The table holds 18 crystals of two elements. It lists their densities. Tblite 0.8.0 was used to compute these with GFN1-xTB. Unlike the other values, the mean atomic mass is not computed. It comes from the formula alone.

```
crystal,mean atomic mass (u),density (g/cm³)
TaW7 (C2/m),183.5,18.25
Bi2Se (I4_1/amd),165.6,9.09
RuO2 (rutile),44.4,6.98
BeTe (NiAs type),68.3,6.38
GeSn (Iba2),95.7,6.33
GeSn (P-6m2),95.7,5.61
TiN (NiAs type),30.9,5.28
TiO (P-62m),31.9,5.26
SiGe7 (R3),67.1,5.01
SiGe2 (fluorite),57.8,4.88
Ti2C (R-3m),35.9,4.69
Si9Sn5 (R3m),60.5,3.98
BeSe (P-3m1),44.0,3.80
SiGe (Pnma),50.4,3.62
Si5Sn (Amm2),43.2,3.07
Si5Sn (P-3m1),43.2,3.06
Si3C5 (P3m1),18.0,3.02
BN (R3m),12.4,2.23
```

TaW7 has the highest density in the table, at 18.25 g/cm³. BN has the lowest, at 2.23 g/cm³. The mean atomic mass mostly grows with the density. A few crystals may break this pattern. TiN and SiGe go against this tendency. TiN has the higher density, 5.28 g/cm³ against 3.62 g/cm³. Yet its mean atomic mass is lower, 30.9 u against 50.4 u. The volume per atom of SiGe is 23.11 Å³. For TiN it is 9.74 Å³. Density equals mean atomic mass divided by volume per atom. The larger volume outweighs the heavier atoms of SiGe. This is why SiGe is less dense than TiN. RuO2 and SiGe7 are also an exception. RuO2 has the higher density, with 6.98 g/cm³ against 5.01 g/cm³. Yet its mean atomic mass is lower, with 44.4 u against 67.1 u. Why is SiGe7 less dense than RuO2 despite its heavier atoms? The answer is the volume per atom. It is 22.22 Å³ for SiGe7 and 10.55 Å³ for RuO2. Density is the mean atomic mass over this volume. The volume difference is the whole reason.